The following table holds 7 point defects in crystals that contain strontium together with their change in volume per atom, distance to the site's neighbours and maximum gap near the Fermi level, all calculated by me with PBEsol in the unnamed plane-wave code.

```
crystal     crystal structure                      defect  change in volume (%)  mean distance to neighbours (Å)  max. gap near the Fermi level (eV)
Sr6HfO8                 Fm-3m                    12.5% Br                19.332                             3.11                               1.413
Sr2NbAlO6               Fm-3m  Cl-doped, cell of 40 atoms                 3.455                             2.25                               2.861
BaSrTi2O6                Pmm2                     16.7% F                 1.793                             2.00                               1.915
SrS                 rock salt   P-doped, cell of 54 atoms                 0.312                             3.02                               1.772
SrCuSeF                P4/nmm                    12.5% Na                -0.001                             2.34                               1.346
SrS3                     Aea2                    12.5% Lu                -2.937                             2.98                               0.546
SrEuMg4Sb4               P2/m                      25% Ge                -4.176                             2.73                               0.243
```

In this table Cl-doped Sr2NbAlO6 has the largest maximum gap near the Fermi level, 2.861 eV, and SrEuMg4Sb4 with 25% Ge the smallest, 0.243 eV. In most cases, the crystal with the larger change in volume per atom also has the larger maximum gap near the Fermi level. Not every pair follows this. For Sr6HfO8 with 12.5% Br the change in volume per atom is 19.332 % and for BaSrTi2O6 with 16.7% F it is 1.793 %, so Sr6HfO8 with 12.5% Br has the larger change in volume per atom, yet the maximum gap near the Fermi level of Sr6HfO8 with 12.5% Br, 1.413 eV, is smaller than that of BaSrTi2O6 with 16.7% F, 1.915 eV.